### The basal-plane Drude plasma energy, elastic constant C11 and basal-plane product of resistivity and mean free path of crystals that contain zirconium

Here we look at 9 crystals that contain zirconium. For each one, the table gives the basal-plane Drude plasma energy, elastic constant C11 and basal-plane product of resistivity and mean free path, calculated with PBEsol using VASP.

```
crystal   structure  basal-plane Drude plasma energy (eV)  C11 (GPa)  basal-plane product of resistivity and mean free path (×10⁻¹⁶ Ω m²)
ZrTa2C3      I4/mmm                                   6.6      575.9                                                                 9.33
ZrSi2N3       P-3m1                                   7.2      519.1                                                                 7.11
Zr2NbCN2       P3m1                                   6.6      500.6                                                                 8.94
ZrHfN2       P4/mmm                                   9.1      493.0                                                                 6.51
ZrTaB2       P4/mmm                                   6.3      376.1                                                                 9.88
ZrCo2Si2     I4/mmm                                   3.7      329.5                                                                16.35
ZrVB2        P4/mmm                                   5.8      329.5                                                                 9.59
ZrTaSi2      P4/mmm                                   4.3      219.0                                                                12.93
Zr2GaSb3      P-4m2                                   4.5      178.3                                                                15.76
```

The elastic constant C11 runs from 178.3 GPa for Zr2GaSb3 up to 575.9 GPa for ZrTa2C3. As a general tendency, the elastic constant C11 is higher where the basal-plane Drude plasma energy is higher.

ZrHfN2 and ZrTa2C3 go against this. With 9.1 eV, ZrHfN2 has the higher basal-plane Drude plasma energy (for ZrTa2C3 it is 6.6 eV), but the elastic constant C11 of ZrHfN2, 493.0 GPa, is lower than that of ZrTa2C3, 575.9 GPa. Zr2GaSb3 and ZrCo2Si2 are another exception: Zr2GaSb3 has the higher basal-plane Drude plasma energy (4.5 eV against 3.7 eV), yet its elastic constant C11 is lower than that of ZrCo2Si2 (178.3 GPa against 329.5 GPa). We can split the table into two groups: 3 crystals that contain nitrogen, with a mean elastic constant C11 of 504.2 GPa, and the rest, with a mean of 334.7 GPa.